## Films with (11-20) faces: surface energy and electron affinity

The table gives surface energy and electron affinity of 12 films with (11-20) faces. These are calculated values, obtained with PBEsol in GPAW.

\begin{tabular}{lrrrr}
\hline
crystal & crystal structure & film & surface energy (J/m²) & electron affinity (eV) \\
\hline
AlInSbP(11-20) & R3m & 6.3 Å & 0.51 & 4.90 \\
AlGaInSb3(11-20) & P3m1 & 6.6 Å & 0.54 & 4.72 \\
InAlSb2(11-20) & P3m1 & 6.7 Å & 0.49 & 4.52 \\
Hg2TeS(11-20) & R3m & 8.8 Å & 0.13 & 4.41 \\
In2AsP(11-20) & P3m1 & 6.3 Å & 0.59 & 4.29 \\
GaAs(11-20) & wurtzite & 8.0 Å & 0.60 & 3.85 \\
Mg2BrCl3(11-20) & P-6m2 & 6.5 Å & 0.08 & 3.60 \\
Al2O3(11-20) & R3m & 7.5 Å & 1.67 & 3.52 \\
ZnCdTe2(11-20) & R3m & 4.4 Å & 0.24 & 3.25 \\
KNbS2(11-20) & P6\_3/mmc & 6.8 Å & 1.11 & 2.46 \\
KNaI2(11-20) & R-3m & 4.7 Å & 0.16 & 1.97 \\
Y2O3(11-20) & P-3m1 & 3.6 Å & 1.30 & 1.74 \\
\hline
\end{tabular}

Knowing the electron affinity of a crystal in this table does not help predict its surface energy. Al2O3(11-20) has the highest surface energy in the table, at 1.67 J/m². Mg2BrCl3(11-20) has the lowest, at 0.08 J/m².